**The Young's modulus, band gap and bulk modulus of crystals that contain oxygen**

Calculations with PBEsol in VASP supplied the Young's modulus, band gap and bulk modulus for the 9 crystals that contain oxygen listed here.

```
crystal             Young's modulus (GPa)  band gap (eV)  bulk modulus (GPa)
La2Zr2O7 (Fd-3m)                      225           3.86                 170
AgAu3O2 (R-3m)                         29           0.78                  77
SrCaO2 (P-6m2)                        133           3.00                  99
Mg3SnO (Pm-3m)                        122           0.00                  75
Ba2NbO4 (I4/mmm)                      142           0.00                 124
SnSiO4 (I-4m2)                        189           1.98                 187
MgAl4CdO8 (F-43m)                     214           3.56                 190
MgSiO3 (R-3)                          313           6.02                 202
GaIn2Cu3O6 (P-3m1)                    110           0.40                 141
```

As a rule, though not without exceptions, the band gap rises with the Young's modulus. The trend fails for Ba2NbO4 against AgAu3O2: Ba2NbO4 leads in Young's modulus (142 GPa against 29 GPa), but its band gap is smaller (0.00 eV against 0.78 eV).